The table collects PBE+D3 results from GPAW 26.7.0 for the Fermi velocity and density of states near the Fermi level of 7 crystals that contain silver. The structures come from a prior relaxation with PBE.

```
crystal,structure,mean Fermi velocity (×10⁵ m/s),DOS within 0.2 eV of the Fermi level (states/eV per atom)
ZnAg,CsCl type,14.051,0.250
Zn2CuAg,P4/mmm,12.117,0.253
Cd2CuAg,P4/mmm,12.044,0.273
Mg2CuAg,P4/mmm,11.571,0.286
LiCdAg2,Heusler,11.551,0.311
CuAgAu2,P4/mmm,11.080,0.278
LiAg2,CdI2 type,11.055,0.295
```

In most cases, the crystal with the higher Fermi velocity has the lower density of states near the Fermi level. Mg2CuAg departs from this trend: its Fermi velocity is higher than that of CuAgAu2 (11.571 ×10⁵ m/s against 11.080 ×10⁵ m/s), yet its density of states near the Fermi level is higher (0.286 states/eV per atom against 0.278 states/eV per atom).